# Crystals that contain tin: density and mean nearest-neighbour distance

The table below lists density and mean nearest-neighbour distance for 6 crystals that contain tin. These are calculated values, obtained with PET-OMAD-S using UPET 0.3.1.

| crystal | structure | density (g/cm³) | mean nearest-neighbour distance (Å) |
|---|---|---|---|
| PtSnTe4 | P2/m | 8.351 | 2.7867 |
| SnPb3Se4 | Cmmm | 7.850 | 3.0159 |
| AgSn | P-3m1 | 8.778 | 2.9078 |
| Ge5Sn | Imm2 | 5.417 | 2.4852 |
| GeSnSe2 | Pm | 5.877 | 2.6987 |
| HfSnPb2O6 | P4/mmm | 9.790 | 2.2067 |

I could not see any consistent connection between the densities and the mean nearest-neighbour distances in this set. Of all the entries, HfSnPb2O6 comes out with the highest density (9.790 g/cm³) and Ge5Sn with the lowest (5.417 g/cm³).